**Table of band gap and layer spacing for sheets that contain iodine**

Calculations with r2SCAN+D3(BJ), carried out in the unnamed plane-wave code, yielded the band gap and layer spacing of the 9 sheets that contain iodine shown in the table.

| crystal | form | band gap (eV) | layer spacing (Å) |
|---|---|---|---|
| LaYI2O2 | 2 layers | 4.10 | 9.275 |
| ThTe2I2 | 2 layers | 1.40 | 7.312 |
| Hg3AsSe3SI | 3 layers | 0.97 | 5.027 |
| Ga2AsI | 2 layers | 0.00 | 7.591 |
| MgI2 | 2 layers | 4.26 | 6.907 |
| NbI2O | 3 layers | 1.11 | 7.439 |
| ZnI2 | 2 layers | 3.12 | 6.304 |
| Ga2SnI6 | 2 layers | 2.42 | 7.757 |
| BiSbS2I2 | 2 layers | 1.96 | 8.609 |

No clear relation between the band gap and the layer spacing is apparent in this table. The largest layer spacing in the table is found for LaYI2O2 (9.275 Å), the smallest for Hg3AsSe3SI (5.027 Å).